This table holds calculated density of states near the Fermi level, maximum shift of a host atom and outward shift of the neighbours for 11 point defects in crystals that contain copper. I ran the calculations in VASP 6.6.1 at the PBE level.

| crystal | crystal structure | defect | DOS within 0.4 eV of the Fermi level (states/eV per atom) | max. shift of a host atom (Å) | mean outward shift of neighbours (Å) |
|---|---|---|---|---|---|
| Cu2SeS | P3m1 | Se vacancy (site 1 of 3), cell of 35 atoms | 0.4 | 0.19 | 0.108 |
| Al4CuPt | I422 | Al-on-Cu antisite, cell of 24 atoms | 0.4 | 0.11 | 0.066 |
| ZrHfCu2Si4 | P4mm | Si-on-Cu antisite, cell of 32 atoms | 0.2 | 0.13 | 0.026 |
| Al2CuRu | P4/mmm | Ru-on-Cu antisite, cell of 32 atoms | 0.3 | 0.14 | -0.019 |
| AlCu | R-3m | Al vacancy, cell of 31 atoms | 0.4 | 0.06 | -0.020 |
| Al2Cu | CdI2 type | Cu-on-Al antisite, cell of 27 atoms | 0.3 | 0.04 | -0.031 |
| AlCu2Ag | P3m1 | Ag vacancy, cell of 35 atoms | 0.3 | 0.06 | -0.045 |
| Cu2Au | CdI2 type | Cu-on-Au antisite, cell of 27 atoms | 0.3 | 0.05 | -0.047 |
| CuAuSn2 | R3 | Cu vacancy (site 3 of 3), cell of 23 atoms | 0.4 | 0.13 | -0.074 |
| CuAgAs2S2 | Pmn2_1 | Cu-on-S antisite (next to 3 Ag and 1 As), cell of 24 atoms | 0.2 | 0.59 | -0.104 |
| Cu2AuSn | Amm2 | Sn vacancy (site 2 of 2), cell of 31 atoms | 0.3 | 1.61 | -0.261 |

Sorting the crystals by outward shift of the neighbours does not bring their maximum shift of a host atom into any recognisable order. No crystal here has a maximum shift of a host atom above that of the Sn vacancy in Cu2AuSn (1.61 Å) or below that of the Cu-on-Al antisite in Al2Cu (0.04 Å).